Calculated formation energy, mean nearest-neighbour distance and density of crystals that contain silicon

For 10 crystals that contain silicon, the formation energy, mean nearest-neighbour distance and density were computed with r2SCAN, using the unnamed plane-wave code. The results are given in the table. The mean atomic mass in the table is not a result of the calculations. It follows directly from the formula.

| crystal | structure | formation energy (eV/atom) | mean atomic mass (u) | mean nearest-neighbour distance (Å) | density (g/cm³) |
|---|---|---|---|---|---|
| Zr2RuSi | P6_3/mmc | -0.28 | 78 | 2.7238 | 6.835 |
| Zr3HfSi2C2 | Pm | -0.49 | 67 | 2.3604 | 7.610 |
| HfNb2Si6 | C222 | -0.52 | 59 | 2.5932 | 6.554 |
| Zr5Si2C3 | R-3m | -0.93 | 55 | 2.4140 | 5.828 |
| Mn2SiGe | P2_1 | -0.18 | 53 | 2.3706 | 6.913 |
| TiSiGe | P2/c | -0.45 | 50 | 2.5505 | 5.524 |
| ZrTi2VSi6Ge2 | C222 | -0.42 | 46 | 2.5642 | 5.183 |
| FeNiRu2Si8 | R3m | -0.27 | 45 | 2.3382 | 5.429 |
| ZrTiSi4 | Amm2 | -0.60 | 42 | 2.5303 | 4.496 |
| Co2NiRuSi8 | Pmmm | -0.38 | 42 | 2.3146 | 5.273 |

The density and the mean atomic mass tend to go together in this table: a higher density usually comes with a higher mean atomic mass. The trend does not hold for Mn2SiGe and HfNb2Si6. The density is 6.913 g/cm³ for Mn2SiGe and 6.554 g/cm³ for HfNb2Si6, while the mean atomic mass is 53 u and 59 u respectively, so the mean atomic mass of Mn2SiGe is lower. Density is mean atomic mass over volume per atom. For HfNb2Si6 the mean atomic mass is higher than for Mn2SiGe, but the volume per atom is larger too, 14.999 Å³ against 12.647 Å³, and this is what makes HfNb2Si6 the less dense crystal. Of the crystals in the table, 3 contain titanium. Their mean density is 5.068 g/cm³, while the others average 6.349 g/cm³. Of all the crystals listed, Zr3HfSi2C2 has the highest density, at 7.610 g/cm³. The lowest value belongs to ZrTiSi4, at 4.496 g/cm³. With densities of 6.835 g/cm³ and 6.913 g/cm³, Zr2RuSi and Mn2SiGe are hardly different in this respect. Their mean atomic masses, 78 u and 53 u, are clearly apart.